For 17 crystals of four elements, the density and mean nearest-neighbour distance were calculated with PBE using the unnamed plane-wave code, and the results are collected in the table. Unlike the other columns, the mean atomic mass did not come from the calculations. It followed directly from the formula.

```
crystal	structure	mean atomic mass (u)	density (g/cm³)	mean nearest-neighbour distance (Å)
AlGa4In3As8	P3m1	78.11	5.0	2.5166
Li4MnCo3O8	P2/m	24.22	4.7	1.9774
Al4NiAgPt2	Amm2	83.08	9.5	2.5991
NbCr2RuN2	P4mm	54.33	8.2	2.0118
LaAgSO	P4/nmm	73.71	6.4	2.5394
Sr2HfSnO6	I4/m	56.84	6.8	2.1898
Sn2Pb2Se3S	I4/mmm	115.10	6.8	3.0161
FeNiPdPt	Pmmm	104.01	12.6	2.6587
TiAlWC	R3m	67.67	8.2	2.2817
Sr4LiGaAs4	Cm	72.68	4.3	2.7709
Mg2ZrHfO6	P4/mmm	41.43	5.0	2.2131
Zn4CoCuHg4	Cmm2	118.64	9.5	2.5157
KScZr2O6	P4/mmm	36.25	4.4	2.1984
Y4Ni3PtSb4	P-43m	101.15	7.6	2.7766
SrCaHf2O6	Amm2	58.07	6.8	2.1224
Al2Ga3Sb2As3	R3m	73.14	4.6	2.5259
Na2Nb2Te3O3	R3m	66.26	5.1	2.5047
```

- Across the table, the mean atomic mass was generally higher for crystals whose mean nearest-neighbour distance was larger.
- The tendency did not hold for Sr4LiGaAs4 and Zn4CoCuHg4. Although the mean nearest-neighbour distance of Sr4LiGaAs4 was larger (2.7709 Å, compared with 2.5157 Å), its mean atomic mass came out lower (72.68 u, compared with 118.64 u).
- Sn2Pb2Se3S gave the largest mean nearest-neighbour distance of all the crystals listed (3.0161 Å), and Li4MnCo3O8 gave the smallest mean nearest-neighbour distance (1.9774 Å).
- Although their mean nearest-neighbour distance was almost equal, at 2.5394 Å for LaAgSO and 2.5157 Å for Zn4CoCuHg4, the mean atomic mass differed clearly, with 73.71 u for LaAgSO and 118.64 u for Zn4CoCuHg4.